**Computed net spin moment per atom, density of states near the Fermi level and surface energy for a set of films that contain iron**

We compute the net spin moment per atom, density of states near the Fermi level and surface energy of 7 films that contain iron with PBE, using VASP, and collect the results in the table below.

<table>
<tr><th>crystal</th><th>crystal structure</th><th>film</th><th>net moment per atom (μB)</th><th>DOS within 0.2 eV of the Fermi level (states/eV per atom)</th><th>surface energy (J/m²)</th></tr>
<tr><td>FeCoNi(100)</td><td>Imm2</td><td>4.9 Å</td><td>1.8</td><td>1.24</td><td>2.295</td></tr>
<tr><td>FeNi(11-20)</td><td>R-3m</td><td>5.0 Å</td><td>1.7</td><td>1.11</td><td>2.184</td></tr>
<tr><td>Fe3Ni4(001)</td><td>C2/m</td><td>17.4 Å</td><td>1.5</td><td>1.00</td><td>2.075</td></tr>
<tr><td>FeRu2Si(110)</td><td>Heusler</td><td>6.3 Å</td><td>0.9</td><td>0.99</td><td>2.172</td></tr>
<tr><td>Fe4Co(001)</td><td>I4/mmm</td><td>14.3 Å</td><td>2.5</td><td>0.98</td><td>2.616</td></tr>
<tr><td>FeCoB(110)</td><td>Fmmm</td><td>5.4 Å</td><td>1.1</td><td>0.86</td><td>2.589</td></tr>
<tr><td>TaFeN2(11-20)</td><td>P-6m2</td><td>4.4 Å</td><td>0.6</td><td>0.61</td><td>1.849</td></tr>
</table>

The net spin moment per atom and the surface energy follow a common trend: where the net spin moment per atom is larger, the surface energy is usually higher too. The trend does not hold for FeNi(11-20) and FeCoB(110). Although the net spin moment per atom of FeNi(11-20) is larger (1.7 μB against 1.1 μB), its surface energy is lower (2.184 J/m² against 2.589 J/m²). Averaged over the 3 crystals that contain cobalt, the net spin moment per atom is 1.8 μB. The other crystals give a mean of 1.2 μB. The net spin moment per atom ranges from 0.6 μB for TaFeN2(11-20) to 2.5 μB for Fe4Co(001).